In this exercise we examine 8 single layers that contain selenium. The table reports their work function and density of states near the Fermi level, each calculated with PBE as implemented in GPAW. The geometries were not optimized anew: they had been relaxed beforehand with LDA.

\begin{tabular}{lrr}
\hline
crystal & work function (eV) & DOS within 0.2 eV of the Fermi level (states/eV per atom) \\
\hline
TiSnSe2S2 & 5.77 & 0.15 \\
VSnSe4 & 5.32 & 0.37 \\
NbSnSe4 & 5.28 & 0.40 \\
HfSnSe10 & 5.23 & 0.15 \\
TaSnSe4 & 5.19 & 0.41 \\
WSnSe4 & 5.06 & 0.45 \\
TaNbSe2S2 & 4.93 & 0.52 \\
ReMoSe4 & 4.24 & 0.42 \\
\hline
\end{tabular}

A general tendency may be observed here: the higher the density of states near the Fermi level, the smaller, as a rule, the work function. Consider, as a counterexample, VSnSe4 and HfSnSe10. The density of states near the Fermi level is 0.37 states/eV per atom for VSnSe4 and 0.15 states/eV per atom for HfSnSe10, whereas the work function is 5.32 eV and 5.23 eV, so the work function of VSnSe4 is larger despite its higher density of states near the Fermi level.